# Computed surface energy and net spin moment per atom for films that contain molybdenum

The 10 films that contain molybdenum in the table below were treated with PBEsol in Quantum ESPRESSO, and their calculated surface energy and net spin moment per atom are listed.

```
crystal          crystal structure    film  surface energy (J/m²)  net moment per atom (μB)
MnMo(010)                     Cmmm   8.5 Å                    2.9                     0.779
CoRu3Mo3(11-20)                R3m   6.7 Å                    2.8                     0.143
Fe2MoB4(001)                  Immm   6.3 Å                    2.8                     0.466
Ta2CoMo(110)               Heusler   8.8 Å                    2.7                     0.100
CrMoSi2(001)                  P2_1  14.1 Å                    2.5                     0.215
VMo2Si5Ge(010)                  Cm   9.0 Å                    2.3                     0.046
NiMoSi(110)           half-Heusler   7.8 Å                    2.0                     0.172
MoO2(100)                 P4_2/mnm   6.9 Å                    1.3                     0.075
BaMoS3(10-10)             P6_3/mmc   5.8 Å                    0.3                     0.263
K2MoCl6(111)                 Fm-3m  11.2 Å                    0.1                     0.222
```

No clear relationship between the net spin moment per atom and the surface energy is apparent in this table. At 0.779 μB, the net spin moment per atom of MnMo(010) is the largest in the set. The smallest value, 0.046 μB, belongs to VMo2Si5Ge(010).